For 14 crystals of space group Pm, the band gaps were calculated with HSE06@PBE using GPAW, and the values are given below. The structures used here had been relaxed beforehand with PBEsol. It should be kept in mind that the mean atomic mass is given by the formula alone.

```
crystal	band gap (eV)	mean atomic mass (u)
K8Si3SnO12	4.755	29.49
ZnBe2CdO4	3.053	32.48
Ge5SnN8	2.850	42.42
CdSnH2O4	2.733	37.14
Zn6WTeN8	2.523	50.99
MoSnO5	2.307	42.09
AlGa7As5P3	1.831	61.41
AlGaIn6P8	1.530	64.59
K2TaNbS6	1.070	54.44
Cd4TeSeS2	1.065	90.04
Y2GaAsN4	1.003	47.31
YAlGa2As4	0.820	69.38
Ga2In2As3P	0.806	78.10
Si7Ge9	0.774	53.14
```

For K8Si3SnO12 a band gap of 4.755 eV was obtained, the largest in the set, and for Si7Ge9 one of 0.774 eV, the smallest. Crystals with a larger band gap tend to have a lower mean atomic mass. An exception is found in AlGa7As5P3 and Y2GaAsN4: the band gap of AlGa7As5P3 is larger (1.831 eV against 1.003 eV), yet its mean atomic mass is higher (61.41 u against 47.31 u). The band gap is nearly the same for K2TaNbS6 (1.070 eV) and Cd4TeSeS2 (1.065 eV), but the mean atomic mass differs clearly: 54.44 u against 90.04 u.